Calculated band gaps of crystals of space group R3m

The table that follows gathers 10 crystals of space group R3m together with their band gaps. The values are not measured but calculated, with LDA as implemented in Quantum ESPRESSO 7.5. I did not relax the structures with the method used for the properties but beforehand, with rev-vdW-DF2. The mean atomic mass is derived from the formula of each crystal and not from the calculations.

```
crystal	band gap (eV)	mean atomic mass (u)
SiPbSb2	0.000	119.70
Sb2Te2Se	0.227	115.54
SiPbSe3	0.000	94.44
Ga2PI	0.445	74.33
Ga2PBr	1.194	62.58
Ga2PCl	1.557	51.47
Ga2PF	0.796	47.35
Si6Ge2PbC5	0.000	41.50
Si5GeC4	0.000	26.11
Ti2Si3C5	0.000	24.00
```

Stepping down the group in Ga2PF 0.796 eV, Ga2PCl 1.557 eV, Ga2PBr 1.194 eV, Ga2PI 0.445 eV does not change the band gap in a uniform direction. I have looked for a pattern linking mean atomic mass and band gap in these data and found none that is clear. I have separated the 4 crystals that contain gallium from the rest. Their mean band gap is 0.998 eV, against 0.038 eV for the others.